Calculated Young's modulus, elastic constant C44 and volume per atom of crystals of space group R32

Listed below are 16 crystals of space group R32 with their Young's modulus, elastic constant C44 and volume per atom. The values were calculated in SevenNet at the SevenNet-0 level.

\begin{tabular}{lrrr}
\hline
crystal & Young's modulus (GPa) & C44 (GPa) & volume per atom (Å³) \\
\hline
Zr3Mn3Bi2 & 88.51 & 34.38 & 19.68 \\
LuYO3 & 167.26 & 68.66 & 14.29 \\
SrY2B2O7 & 35.67 & 7.13 & 18.74 \\
TiAlO3 & 248.83 & 97.56 & 9.71 \\
AlInO3 & 196.67 & 68.55 & 10.91 \\
ScGaO3 & 202.09 & 70.80 & 11.00 \\
YTlO3 & 100.20 & 35.57 & 15.04 \\
GaBiO3 & 118.46 & 34.56 & 13.25 \\
ZnSiO3 & 181.11 & 67.68 & 9.16 \\
Ba3Cu3SiGe2 & 43.82 & 16.76 & 26.59 \\
MgGeO3 & 220.67 & 84.31 & 9.97 \\
MgTiO3 & 184.38 & 69.11 & 10.48 \\
CdSnO3 & 121.30 & 45.96 & 13.52 \\
RbZn2BBr2O3 & 28.76 & 5.73 & 24.62 \\
Ti3Nb3Bi2 & 76.41 & 31.72 & 19.13 \\
YInO3 & 146.31 & 56.11 & 14.18 \\
\hline
\end{tabular}

No crystal in the table had a Young's modulus above that of TiAlO3, which was 248.83 GPa, or below that of RbZn2BBr2O3, which was 28.76 GPa. The Young's modulus tended to follow the elastic constant C44. Crystals whose elastic constant C44 was higher generally showed a higher Young's modulus.

One counterexample was LuYO3, whose elastic constant C44 of 68.66 GPa was higher than that of AlInO3, at 68.55 GPa. Its Young's modulus, 167.26 GPa, was nevertheless lower than the 196.67 GPa found for AlInO3. Splitting the table into the 13 crystals that contain oxygen and the rest gave mean Young's moduli of 150.13 GPa and 69.58 GPa. Some of these crystals exist only on paper, and calculations of this kind could not show whether all of them can be made.